Calculated band gaps of crystals of space group P-3m1 that contain oxygen

For 13 crystals of space group P-3m1 that contain oxygen, the band gaps were computed with LDA (VWN), using FLEUR MaX-R8.1. The results are given in the table. The crystal structures had been relaxed with PBE before these calculations. No calculation was needed for the mean atomic mass, since it follows from the formula.

```
crystal	band gap (eV)	mean atomic mass (u)
Pr2O3	0.0	66.0
Ce2ZrO6	1.7	51.9
Ga2O3	2.3	37.5
MgNb2Pb3O9	2.5	65.0
Sr3MgNb2O9	2.7	41.1
Gd2O3	2.8	72.5
Ba3MgNb2O9	2.8	51.1
La2SO2	2.9	68.4
Mg2ZnO3	2.9	27.0
Sc2O3	3.3	27.6
La2O3	3.7	65.2
Lu2O3	3.8	79.6
Y2O3	4.0	45.2
```

Of all the crystals listed, Y2O3 has the largest band gap, at 4.0 eV. The smallest value belongs to Pr2O3, at 0.0 eV. For this set of crystals, the mean atomic mass does not follow the band gap in any obvious way. The series Sc2O3 3.3 eV, Y2O3 4.0 eV, La2O3 3.7 eV replaces one element by the next one down its group each time. The band gap does not follow a steady trend along it.